The table lists the elastic constant C13 and longitudinal speed of sound of 8 crystals of space group P4/mmm. All values were calculated with PBEsol in VASP.

| crystal | C13 (GPa) | longitudinal speed of sound (km/s) |
|---|---|---|
| K2PtI4 | 5 | 1.9 |
| NiIr | 250 | 5.4 |
| NiIr3 | 250 | 5.5 |
| TaWGe4 | 92 | 5.6 |
| TaMo2 | 167 | 5.6 |
| Mn2CoNi | 134 | 6.1 |
| TiAlCo2 | 143 | 6.9 |
| YScN2 | 91 | 8.5 |

Longitudinal speed of sound and elastic constant C13 vary without a clear pattern across the table. The longitudinal speed of sound of NiIr3 (5.5 km/s) is close to that of TaWGe4 (5.6 km/s). The elastic constant C13, however, is 250 GPa for NiIr3 and 92 GPa for TaWGe4. The longitudinal speed of sound ranges from 1.9 km/s for K2PtI4 to 8.5 km/s for YScN2.